Calculated bulk modulus and transverse speed of sound for crystals of three elements

The bulk modulus and transverse speed of sound shown for the following 10 crystals of three elements were obtained by calculation, with MACE-MPA-0+D3(BJ) as the method and MACE as the code.

| crystal | structure | bulk modulus (GPa) | transverse speed of sound (km/s) |
|---|---|---|---|
| NaLiS2 | P-3m1 | 33.4 | 2.32 |
| Sr4Sb2O | I4/mmm | 44.4 | 2.44 |
| Ga2SbP | Pmc2_1 | 71.3 | 2.71 |
| Mg3CdO4 | Amm2 | 98.8 | 2.76 |
| SrZrO3 | P4/mbm | 149.8 | 4.11 |
| TaAgN2 | R-3m | 175.0 | 2.62 |
| TiSiC2 | P3m1 | 181.9 | 4.40 |
| ZrGeO4 | P4/nbm | 226.8 | 3.52 |
| NaPO3 | R-3c | 241.8 | 5.13 |
| W2MoSi6 | C222 | 322.8 | 4.76 |

Among these crystals, W2MoSi6 has the highest bulk modulus (322.8 GPa) and NaLiS2 the lowest (33.4 GPa). Crystals with a higher bulk modulus tend to have a higher transverse speed of sound as well. For TaAgN2 and Mg3CdO4, the relation is reversed. The bulk modulus of TaAgN2 is higher (175.0 GPa against 98.8 GPa), but its transverse speed of sound is lower (2.62 km/s against 2.76 km/s).